# Table of outward shift of the neighbours, density of states near the Fermi level, defect formation energy and maximum shift of a host atom for nitrogen vacancies

This table contains calculated values of outward shift of the neighbours, density of states near the Fermi level, defect formation energy and maximum shift of a host atom for 15 nitrogen vacancies. The calculations used PBEsol and were carried out in the unnamed code.

| crystal | crystal structure | defect | mean outward shift of neighbours (Å) | DOS within 0.4 eV of the Fermi level (states/eV per atom) | defect formation energy (eV) | max. shift of a host atom (Å) |
|---|---|---|---|---|---|---|
| Ta4N5 | I4/m | N vacancy (5-fold site), cell of 35 atoms | -0.01 | 0.244 | 0.589 | 0.125 |
| ZrTiN2 | P4/mmm | N vacancy (next to 2 Ti and 4 Zr), cell of 31 atoms | 0.06 | 0.426 | 3.339 | 0.114 |
| Ti5Ge3N | P6_3/mcm | N vacancy, cell of 35 atoms | 0.09 | 0.621 | 2.943 | 0.094 |
| Zr2HfN3 | Cm | N vacancy (site 6 of 6), cell of 35 atoms | 0.04 | 0.280 | 3.560 | 0.087 |
| Ti2VCN2 | P3m1 | N vacancy (next to 3 Ti and 3 V), cell of 23 atoms | 0.06 | 0.443 | 1.888 | 0.084 |
| HfTi4N5 | R-3m | N vacancy (site 1 of 3), cell of 39 atoms | 0.04 | 0.394 | 3.046 | 0.069 |
| ZrHf2Ti2N5 | C2/m | N vacancy (next to 2 Hf, 2 Ti and 2 Zr), cell of 29 atoms | 0.05 | 0.399 | 3.192 | 0.064 |
| Zr2TaNb5N5 | Pmm2 | N vacancy (site 4 of 5), cell of 25 atoms | 0.01 | 0.606 | 3.059 | 0.063 |
| Zr3HfNb2N6 | P-6m2 | N vacancy (site 1 of 3), cell of 47 atoms | 0.03 | 0.345 | 3.545 | 0.058 |
| ZrHfN2 | Pm | N vacancy (site 1 of 6), cell of 23 atoms | 0.04 | 0.315 | 3.384 | 0.042 |
| Nb2WCN2 | Amm2 | N vacancy (next to 2 Nb and 4 W), cell of 29 atoms | 0.01 | 0.334 | 3.893 | 0.040 |
| TaNb3N4 | Imm2 | N vacancy (next to 5 Nb and 1 Ta), cell of 31 atoms | -0.01 | 0.321 | 3.143 | 0.027 |
| TaNb4N5 | P-6m2 | N vacancy (site 2 of 3), cell of 39 atoms | 0.01 | 0.244 | 4.779 | 0.021 |
| Ta4NbN5 | P-6m2 | N vacancy (site 3 of 3), cell of 39 atoms | 0.01 | 0.166 | 5.108 | 0.020 |
| NbN | WC type | N vacancy, cell of 35 atoms | 0.01 | 0.253 | 2.045 | 0.016 |

On the whole, density of states near the Fermi level follows outward shift of the neighbours. Entries with a larger outward shift of the neighbours mostly show a higher density of states near the Fermi level. The tendency does not hold for the N vacancy in Zr2HfN3 compared with the N vacancy in Zr2TaNb5N5. Although the outward shift of the neighbours of the N vacancy in Zr2HfN3 is larger (0.04 Å against 0.01 Å), its density of states near the Fermi level, 0.280 states/eV per atom, is lower than the 0.606 states/eV per atom of the N vacancy in Zr2TaNb5N5.

The defects are neutral. Their energies refer to atoms exchanged with the pure elements.